Density and formation energy of crystals of space group I4mm

Below, the density and formation energy of 17 crystals of space group I4mm are shown. These values were obtained from LDA calculations in the unnamed code.

| crystal | density (g/cm³) | formation energy (eV/atom) |
|---|---|---|
| Al6CoCuMo | 4.46 | −0.0753 |
| TaSiGe | 10.51 | −0.3619 |
| InBiSeO2 | 8.60 | −1.1531 |
| KNa3Ga6 | 3.82 | −0.1235 |
| K3NaGa6 | 3.80 | −0.1658 |
| YBiTeO2 | 8.15 | −2.1585 |
| BaCaHf2O6 | 7.62 | −3.6349 |
| Cs2TiI5Br | 5.19 | −1.5634 |
| TiCoNiSi6 | 4.54 | −0.4971 |
| SrEuCuO4 | 7.30 | −2.3790 |
| MoSiGe | 7.89 | −0.3910 |
| Cs2ZrI5Br | 5.14 | −1.6850 |
| InBiTeO2 | 8.81 | −1.1061 |
| Cs2TiIBrCl4 | 4.18 | −1.9474 |
| Cs2TiBrCl5 | 3.86 | −2.0535 |
| Rb2TeBr5Cl | 4.40 | −1.3642 |
| AlBiTeO2 | 7.63 | −1.4994 |

For these crystals, the density cannot be told from the formation energy. No clear relation is found. Averaged over the 3 crystals that contain silicon, the formation energy is −0.4167 eV/atom. Averaged over the others, it is −1.4935 eV/atom. Calculations of this kind do not show whether all of these crystals can be made. Some of them exist only on paper.